Maximum atomic spin moment and maximum gap near the Fermi level across point defects in crystals that contain oxygen

The following table covers 12 point defects in crystals that contain oxygen and gives their maximum atomic spin moment and maximum gap near the Fermi level as calculated with HSE06 in VASP 6.6.1. Before these runs, r2SCAN relaxes each crystal structure.

```
crystal    crystal structure                                      defect  max. spin moment of an atom (μB)  max. gap near the Fermi level (eV)
Y2O3                    Ia-3                  Ba-doped, cell of 40 atoms                             0.094                                5.27
SnO2                P4_2/mnm                  Zn-doped, cell of 24 atoms                             0.290                                2.21
SiO2                  P3_221                                    8.33% Au                             0.292                                2.80
HfSiO4              I4_1/amd                  Zn-doped, cell of 48 atoms                             0.337                                6.08
Al2O3                    R-3  Al vacancy (site 3 of 3), cell of 39 atoms                             0.649                                5.60
AlInO3                   R3c                In vacancy, cell of 39 atoms                             0.671                                2.07
SrWO4                 I4_1/a                  Lu-doped, cell of 24 atoms                             0.684                                3.87
HfO2                  P2_1/c                  Na-doped, cell of 24 atoms                             0.713                                3.56
Ba2LaTaO6                R-3                  Mo-doped, cell of 40 atoms                             0.797                                2.20
HfWO5                     C2   O vacancy (next to 2 W), cell of 27 atoms                             0.844                                1.97
WO3                   P4/nmm                  Si-doped, cell of 32 atoms                             1.190                                1.38
LiRuBi2O6             P2_1/c         Bi-on-Li antisite, cell of 40 atoms                             2.045                                0.82
```

The maximum gap near the Fermi level and the maximum atomic spin moment mostly move in opposite directions across the table. The trend fails for the Al vacancy in Al2O3 against Zn-doped SnO2: the Al vacancy in Al2O3 leads in maximum gap near the Fermi level (5.60 eV against 2.21 eV), but its maximum atomic spin moment is larger (0.649 μB against 0.290 μB). Zn-doped HfSiO4 tops the table in maximum gap near the Fermi level with 6.08 eV. The Bi-on-Li antisite in LiRuBi2O6 sits at the bottom with 0.82 eV.